## Crystals of space group Cm: band gaps

We calculate the band gaps of 11 crystals of space group Cm. We use PBEsol and run the calculations in SIESTA 5.4.2. The table below shows the results. r2SCAN provides the relaxed structures. The calculations here start from them. No calculation gives the mean atomic mass. We take it from the formula. Keep in mind that calculations of this kind cannot tell us whether every crystal here can be made. Some are only known on paper.

| crystal | band gap (eV) | mean atomic mass (u) |
|---|---|---|
| Si4GeSn | 0.000 | 50.61 |
| Nb2VN3 | 0.000 | 46.46 |
| Zr3HfSi8 | 0.000 | 56.40 |
| Ta4VCN4 | 0.000 | 84.28 |
| InPtRuSb | 0.000 | 133.18 |
| MgZn6SnO8 | 0.311 | 41.46 |
| Si10GeSn | 0.368 | 39.35 |
| Ga2InAsP2 | 0.836 | 65.19 |
| Sc3B5N8 | 1.681 | 18.81 |
| Al4Ga3InN8 | 2.210 | 34.00 |
| Mg3Sc2Al3InO12 | 3.626 | 26.22 |

The mean atomic mass and the band gap tend to move in opposite directions. A higher mean atomic mass usually goes with a smaller band gap. An exception is Ga2InAsP2 against Nb2VN3. Its mean atomic mass is higher (65.19 u against 46.46 u), yet its band gap is larger (0.836 eV against 0.000 eV). The 4 crystals that contain indium have a mean band gap of 1.668 eV. The others have a mean of 0.337 eV.